**Crystals of space group Pc: band gap and mean nearest-neighbour distance**

Here we have 15 crystals of space group Pc, and for each one the table lists the band gap and mean nearest-neighbour distance, which we calculated with LDA in VASP.

| crystal | band gap (eV) | mean nearest-neighbour distance (Å) |
|---|---|---|
| SiGeO4 | 4.52 | 1.640 |
| SnSiO4 | 2.67 | 1.732 |
| Os2P2NCl | 0.20 | 2.091 |
| NaCuAgF4 | 0.50 | 1.995 |
| TaAlO4 | 3.14 | 1.857 |
| TaNbP2 | 0.00 | 2.503 |
| SrCaZnWO6 | 2.98 | 2.021 |
| HfGeO4 | 3.82 | 1.856 |
| ZrTiO4 | 2.92 | 1.901 |
| Zn2SiGeN4 | 2.91 | 1.820 |
| ScTaO4 | 2.94 | 1.989 |
| HfTiO4 | 2.86 | 1.900 |
| Os2P2NF | 0.29 | 1.990 |
| AlGa3Sb4 | 0.25 | 2.625 |
| LuTaO4 | 3.60 | 1.947 |

A crystal with a larger band gap here usually has a smaller mean nearest-neighbour distance, though it isn't a strict rule. If you compare LuTaO4 with SnSiO4, it goes against the trend. LuTaO4 has the larger band gap (3.60 eV against 2.67 eV), and still its mean nearest-neighbour distance (1.947 Å) is larger than that of SnSiO4 (1.732 Å). For band gap, the two ends are SiGeO4 at 4.52 eV and TaNbP2 at 0.00 eV. Take the 3 crystals that contain phosphorus. Their mean band gap is 0.16 eV. For the remaining crystals it's 2.76 eV.